### Calculated formation energy, density and volume per atom of crystals of space group Amm2 that contain nitrogen

Calculated values of the formation energy, density and volume per atom are reported for 10 crystals of space group Amm2 that contain nitrogen. SIESTA 5.4.2 was used throughout, with PBE as the method.

\begin{tabular}{lrrr}
\hline
crystal & formation energy (eV/atom) & density (g/cm³) & volume per atom (Å³) \\
\hline
Al4As3N & -0.48 & 3.61 & 19.93 \\
Sc2ZrHf5N2 & -0.79 & 9.76 & 18.74 \\
Al4AsPN2 & -0.74 & 3.20 & 15.67 \\
Al4AsN3 & -0.93 & 3.48 & 13.43 \\
Hf3Nb5C7N & -0.90 & 9.75 & 11.69 \\
Hf3Nb5C5N3 & -1.09 & 9.89 & 11.56 \\
TaNb4C4N & -0.47 & 8.88 & 11.50 \\
Hf3Nb5C2N6 & -1.35 & 10.08 & 11.41 \\
TaNb4C3N2 & -0.71 & 9.02 & 11.35 \\
Hf3Nb5N8 & -1.51 & 10.23 & 11.28 \\
\hline
\end{tabular}

The highest formation energy in the table is found for TaNb4C4N (−0.47 eV/atom), and the lowest for Hf3Nb5N8 (−1.51 eV/atom). A tendency for the formation energy to be lower in crystals whose density is higher can be seen in the table. An exception is found for TaNb4C4N and Al4AsPN2. The density of TaNb4C4N is higher (8.88 g/cm³ against 3.20 g/cm³), yet its formation energy is higher (−0.47 eV/atom against −0.74 eV/atom). The mean formation energy amounts to −1.13 eV/atom for the 5 crystals that contain hafnium and to −0.67 eV/atom for the others.